**Listing of maximum atomic spin moment and maximum gap near the Fermi level for point defects in crystals that contain nitrogen**

The table lists maximum atomic spin moment and maximum gap near the Fermi level for 6 point defects in crystals that contain nitrogen, calculated with LDA in GPAW. All structures were relaxed with r2SCAN before these calculations.

```
crystal   crystal structure                                               defect  max. spin moment of an atom (μB)  max. gap near the Fermi level (eV)
Si3Sn3N8                 C2                           Ga-doped, cell of 28 atoms                             0.060                                1.23
Si5GeN8                 I-4  N vacancy (next to 1 Ge and 2 Si), cell of 27 atoms                             0.155                                1.39
AlGaB4N6                 Pm            N vacancy (site 3 of 6), cell of 23 atoms                             0.107                                2.33
GaN             zinc blende                           Co-doped, cell of 32 atoms                             2.560                                0.86
Ge2SiN4               I-42d                         Ge vacancy, cell of 27 atoms                             0.249                                1.90
AlBN2                   R3m                         Al vacancy, cell of 27 atoms                             0.297                                2.62
```

The maximum gap near the Fermi level is largest for the Al vacancy in AlBN2, at 2.62 eV, and smallest for Co-doped GaN, at 0.86 eV. The maximum gap near the Fermi level and the maximum atomic spin moment show no clear relation here.